A comparison of effective electron mass, effective hole mass and minimum direct gap among single layers

For each of 7 single layers, we calculated the effective electron mass, effective hole mass and minimum direct gap with GLLB-SC, using GPAW. Before these calculations, all structures were relaxed with a different method, r2SCAN+D3(BJ).

```
crystal  electron mass (mₑ)  hole mass (mₑ)  minimum direct gap (eV)
MgI2                  0.388             0.6                      6.7
ScHO2                 1.568             0.8                      7.8
PbI2                  0.296             1.3                      4.6
BiBr3                 0.583             2.9                      5.0
Ga4Se3S               0.276             3.0                      3.5
SnO2                  0.399             4.1                      5.9
InSe                  0.205             4.3                      2.8
```

Of all the crystals in the table, InSe has the largest effective hole mass (4.3 mₑ) and MgI2 has the smallest effective hole mass (0.6 mₑ). Crystals with a larger minimum direct gap tend to have a smaller effective hole mass, though not without exceptions. SnO2 goes against the trend when set beside PbI2. Its minimum direct gap is larger, 5.9 eV against 4.6 eV, while its effective hole mass is larger, 4.1 mₑ against 1.3 mₑ.